Table 1 gives calculated values of minimum direct gaps for 9 crystals of space group Cm that contain oxygen. The calculations used r2SCAN+rVV10 and were run in VASP. The atomic positions and cell shapes had been optimised with PBEsol in advance. Unlike the other columns, the mean atomic mass comes from the formula alone. Whether every crystal listed here can be synthesised is not settled by such calculations. Some are known only from theory.

| crystal | mean atomic mass (u) | minimum direct gap (eV) |
|---|---|---|
| Zn2CdO3 | 49 | 0.5 |
| ZrTi3O8 | 30 | 3.0 |
| In2SiGeO7 | 40 | 3.1 |
| Al2SiGeO7 | 24 | 4.4 |
| Sc2SiGeO7 | 28 | 5.2 |
| LuAl2GaO6 | 39 | 4.0 |
| ScAl2GaO6 | 26 | 4.6 |
| Zn2SnO3 | 50 | 1.7 |
| Ga2SiGeO7 | 32 | 3.8 |

The minimum direct gap ranges from 0.5 eV for Zn2CdO3 to 5.2 eV for Sc2SiGeO7. The data show a tendency for the mean atomic mass and the minimum direct gap to move in opposite directions. A crystal with a higher mean atomic mass mostly has a smaller minimum direct gap. Sc2SiGeO7 runs against this tendency when compared with Al2SiGeO7. Its mean atomic mass is higher, with 28 u as opposed to 24 u. Its minimum direct gap, however, is larger, with 5.2 eV as opposed to 4.4 eV. The tendency also fails for LuAl2GaO6 and ZrTi3O8. Of the two, LuAl2GaO6 has the higher mean atomic mass, at 39 u, while ZrTi3O8 has 30 u. The minimum direct gap of LuAl2GaO6, at 4.0 eV, is larger than that of ZrTi3O8, at 3.0 eV. Averaged over the 3 crystals that contain aluminium, the minimum direct gap is 4.3 eV. For the rest of the table the mean is 2.9 eV.